## Films with (0001) faces: band gap, electron affinity and ionisation energy

Below are 13 films with (0001) faces with their band gap, electron affinity and ionisation energy. The values come from PBEsol calculations run in GPAW 26.7.0.

| crystal | crystal structure | film | band gap (eV) | electron affinity (eV) | ionisation energy (eV) |
|---|---|---|---|---|---|
| Y2Al8O15(0001) | – | 11 Å, Y at the surface | 0.67 | 1.07 | 1.739 |
| K3Sb(0001) | P6_3/mmc | 16.0 Å | 0.51 | 1.87 | 2.380 |
| C(0001) | P6_3/mmc | 8.3 Å, H-capped | 2.51 | 0.82 | 3.332 |
| Y2O3(0001) | – | 10 Å, Y at the surface | 2.46 | 1.15 | 3.611 |
| Ge(0001) | P6_3/mmc | 13.1 Å, H-capped | 0.20 | 4.12 | 4.319 |
| Sn(0001) | P6_3/mmc | 15.1 Å, H-capped | 0.00 | 4.39 | 4.407 |
| SiGe(0001) | P6_3/mmc | 19.3 Å, H-capped | 0.72 | 3.71 | 4.434 |
| SiSn(0001) | P6_3/mmc | 20.7 Å, H-capped | 0.36 | 4.11 | 4.464 |
| Si4H(0001) | – | 13 Å, H-capped, H at the surface | 0.61 | 3.89 | 4.495 |
| MgSnO3(0001) | R-3 | 4.7 Å | 3.18 | 2.45 | 5.635 |
| MgGeO3(0001) | R-3 | 18.3 Å | 3.82 | 2.02 | 5.837 |
| Si3F(0001) | – | 10 Å, H-capped, F at the surface | 0.56 | 5.80 | 6.360 |
| GeO2(0001) | P3_121 | 13.3 Å | 3.28 | 5.06 | 8.338 |

Among these crystals, GeO2(0001) has the highest ionisation energy (8.338 eV) and Y2Al8O15(0001) the lowest ionisation energy (1.739 eV). As a rule here, the ionisation energy is higher in crystals whose electron affinity is larger. Compare Ge(0001) with MgGeO3(0001). With 4.12 eV against 2.02 eV, Ge(0001) has the larger electron affinity. Its ionisation energy, however, is lower, at 4.319 eV against 5.837 eV. The mean ionisation energy is 5.732 eV for the 4 crystals that contain germanium and 4.047 eV for all others.